**Maximum gap near the Fermi level and defect formation energy of point defects in crystals that contain oxygen**

For 7 point defects in crystals that contain oxygen, the maximum gap near the Fermi level and defect formation energy are given in the following table. The values were obtained from calculations with PBEsol in VASP 6.6.1.

```
crystal,crystal structure,defect,max. gap near the Fermi level (eV),defect formation energy (eV)
Sr2ZrTiO6,I4/m,"Sr vacancy, cell of 39 atoms",2.76,8.8
AgAuO,Cmme,"Ag-on-Au antisite, cell of 24 atoms",0.37,-0.2
Li7NbO6,R3,"Li vacancy (site 3 of 3), cell of 27 atoms",3.81,4.2
LaAlO3,R-3c,"O vacancy, cell of 39 atoms",2.16,6.4
AlInCu2O4,C2/m,"O vacancy (next to 2 Al, 1 Cu and 1 In), −0.5% biaxial strain in the (001) plane, cell of 31 atoms",1.53,4.0
MgZn3O4,P3m1,"Mg interstitial, cell of 33 atoms",0.80,2.0
SiGeO4,Pc,"Si vacancy, cell of 23 atoms",2.30,14.9
```

When the crystals are compared in pairs, the one with the larger maximum gap near the Fermi level usually also has the higher defect formation energy. An exception to this tendency is formed by the Li vacancy in Li7NbO6 and the Si vacancy in SiGeO4. The maximum gap near the Fermi level of the Li vacancy in Li7NbO6 is larger (3.81 eV against 2.30 eV), yet its defect formation energy (4.2 eV) is lower than that of the Si vacancy in SiGeO4 (14.9 eV). The lowest defect formation energy in this set, -0.2 eV, belongs to the Ag-on-Au antisite in AgAuO, and the highest defect formation energy, 14.9 eV, belongs to the Si vacancy in SiGeO4. Neutral defects are assumed, and the defect energies are calculated for atoms exchanged with the pure elements.